This memo collects calculated substitution energy and density of states near the Fermi level for 9 point defects in crystals that contain tin. The calculations were run with PBEsol in VASP 6.6.1.

```
crystal	crystal structure	defect	substitution energy (eV)	DOS within 0.4 eV of the Fermi level (states/eV per atom)
SiGe2Sn	P3m1	Al-doped, cell of 36 atoms	0.08	0.109
Si2GeSnC2	P3m1	Bi-doped, cell of 24 atoms	2.08	0.143
Si3Ge2SnC2	R3m	Ga-doped, cell of 32 atoms	-0.84	0.137
Sn	P6_3/mmc	P-doped, cell of 36 atoms	0.67	0.221
Si3Sn	Cm	P-doped, cell of 24 atoms	-0.08	0.195
Nb3Sn	Pm-3n	As-doped, cell of 32 atoms	-0.75	1.084
Zn3CdAg3Sn	Pmm2	Sb-doped, cell of 32 atoms	0.25	0.306
NiCuAgSn	F-43m	Al-doped, cell of 32 atoms	-0.43	0.398
Ni3Sn	P6_3/mmc	Pb-doped, cell of 24 atoms	1.34	0.761
```

Of the crystals in the table, Bi-doped Si2GeSnC2 has the highest substitution energy, at 2.08 eV, and Ga-doped Si3Ge2SnC2 has the lowest, at -0.84 eV. Knowing the substitution energy of a crystal in this table says little about its density of states near the Fermi level.

The energies listed assume neutral defects and atoms exchanged with the pure elements.